The table lists mean nearest-neighbour distance and density for 10 crystals that contain tin. All values were calculated at the PBE level with ABINIT.

```
crystal   structure  mean nearest-neighbour distance (Å)  density (g/cm³)
AgSn3         P-6m2                                 3.11              7.6
GeSnSe2      P4/mmm                                 2.94              5.7
Cd3SnSe4     P4/mmm                                 2.85              6.5
Si2Sn        I4/mmm                                 2.68              4.9
Si2GeSn        P3m1                                 2.49              4.1
ScInSnC2      P-4m2                                 2.43              4.8
Si7Sn         P-43m                                 2.41              3.0
Ca2SnO4        Pbam                                 2.18              4.6
Si6SnC        P-42m                                 2.18              3.3
K2SnH6O6        R-3                                 1.30              3.0
```

On the whole, the density is higher in crystals whose mean nearest-neighbour distance is larger. The tendency does not hold for Si7Sn compared with Ca2SnO4. Si7Sn has the larger mean nearest-neighbour distance, 2.41 Å against 2.18 Å. Its density of 3.0 g/cm³ is still lower than the 4.6 g/cm³ of Ca2SnO4. The mean nearest-neighbour distance ranges from 1.30 Å for K2SnH6O6 to 3.11 Å for AgSn3.